Here we list 7 films with (110) faces together with their density of states near the Fermi level and work function. The values are results of PBEsol calculations that we run in GPAW 26.7.0. The crystal structures used here are relaxed beforehand with PBE.

\begin{tabular}{lrrrr}
\hline
crystal & crystal structure & film & DOS within 0.2 eV of the Fermi level (states/eV per atom) & work function (eV) \\
\hline
Al2Pt(110) & antifluorite & 12.6 Å & 0.426 & 4.570 \\
HfC(110) & – & 10 Å, Hf at the surface & 0.307 & 3.599 \\
Pt(110) & fcc & 4.2 Å & 2.686 & 5.445 \\
MoN(110) & I4/mmm & 8.0 Å & 0.510 & 3.925 \\
TaC(110) & rock salt & 14.3 Å & 0.372 & 4.193 \\
TiH2(110) & fluorite & 10.9 Å & 0.542 & 3.242 \\
SrN2(110) & I4/mmm & 13.6 Å & 0.557 & 1.670 \\
\hline
\end{tabular}

Sorting by work function does not bring the density of states near the Fermi level values into any clear order. For density of states near the Fermi level, the values run between 0.307 states/eV per atom for HfC(110) and 2.686 states/eV per atom for Pt(110).